## Crystals that contain oxygen: band gaps

For 9 crystals that contain oxygen, the table gives band gaps. Everything in it was computed with PBE in CP2K 2026.2. The structures themselves come from an earlier relaxation with r2SCAN, not with the method used here. Mean atomic mass is just worked out from the formula, so it isn't a computed result like the other columns.

```
crystal             mean atomic mass (u)  band gap (eV)
MgZnHg2O4 (Pmmm)                    69.4          0.000
La2LuTaO7 (Cmmm)                    67.8          2.975
BaWO4 (Cmcm)                        64.2          2.146
Sr2HfSnO6 (P4/mbm)                  56.8          2.866
KZr2BiO6 (Fm-3m)                    52.7          0.683
Ba3ZrTi2O9 (Pmm2)                   49.5          2.086
TaAlO4 (Cmc2_1)                     45.3          3.425
Zr3SiO8 (P4/mmm)                    35.8          0.650
SrV2O6 (Fm-3m)                      31.7          0.000
```

There's no clear trend linking the mean atomic mass to the band gap among these crystals. Band gaps calculated with PBE are usually smaller than measured ones.